## Crystals with the zinc-blende structure: band gaps

For 15 crystals with the zinc-blende structure I have put together the band gaps below. None of these numbers are measured. They come from LDA calculations run in GPAW. The structures were not relaxed with the same method. That step had been done with PBE beforehand. The mean atomic mass is not a result of the calculations. It follows directly from the formula.

| crystal | mean atomic mass (u) | band gap (eV) |
|---|---|---|
| AlN | 20.49 | 3.2 |
| AlP | 28.98 | 1.5 |
| GaN | 41.87 | 1.7 |
| ZnS | 48.72 | 1.8 |
| GaP | 50.35 | 1.4 |
| AlAs | 50.95 | 1.4 |
| TiGe | 60.25 | 0.2 |
| SnC | 65.36 | 0.6 |
| ZnSe | 72.18 | 0.9 |
| GaAs | 72.32 | 0.0 |
| GeSn | 95.67 | 0.0 |
| CdSe | 95.69 | 0.2 |
| ZnTe | 96.49 | 0.9 |
| GePb | 139.91 | 0.0 |
| TlBi | 206.68 | 0.0 |

Take AlN 3.2 eV, AlP 1.5 eV, AlAs 1.4 eV. Only one element is replaced each time, by the next one down the same group, and the band gap goes down at each step. The mean atomic mass and the band gap mostly move in opposite directions here, with a higher mean atomic mass usually meaning a smaller band gap. Compare ZnTe with TiGe: the mean atomic mass is 96.49 u for ZnTe and 60.25 u for TiGe, so ZnTe has the higher mean atomic mass. Even so, its band gap of 0.9 eV is larger than the 0.2 eV of TiGe. Averaged over the 3 crystals that contain aluminium, the band gap is 2.0 eV. For the remaining crystals the mean is 0.6 eV.